I computed the net spin moment per atom, mean nearest-neighbour distance and surface energy for 8 films with (100) faces with PBEsol, using VASP, and collect the results in the following table.

| crystal | crystal structure | film | net moment per atom (μB) | mean nearest-neighbour distance (Å) | surface energy (J/m²) |
|---|---|---|---|---|---|
| NbMnO4(100) | I-4m2 | 7.8 Å | 0.667 | 1.89 | 0.60 |
| TiVO4(100) | P-42_1m | 9.1 Å | 0.167 | 1.83 | 0.71 |
| TiNbO4(100) | I-4m2 | 5.9 Å | 0.014 | 1.90 | 0.81 |
| NaFe2Sb2(100) | I4/mmm | 6.9 Å | 0.902 | 2.61 | 0.96 |
| Fe3NiP2(100) | Pmn2_1 | 3.5 Å | 1.046 | 2.23 | 2.26 |
| CoNi4(100) | C2/m | 7.1 Å | 0.857 | 2.39 | 2.71 |
| CoRuSi2(100) | P2_1 | 4.6 Å | 0.000 | 2.31 | 2.77 |
| Fe2Co(100) | Fmmm | 5.6 Å | 2.379 | 2.33 | 2.92 |

In most cases, the crystal with the higher surface energy also has the larger mean nearest-neighbour distance. One counterexample is CoRuSi2(100) compared with NaFe2Sb2(100). Its surface energy is higher (2.77 J/m² versus 0.96 J/m²), while its mean nearest-neighbour distance is smaller (2.31 Å versus 2.61 Å).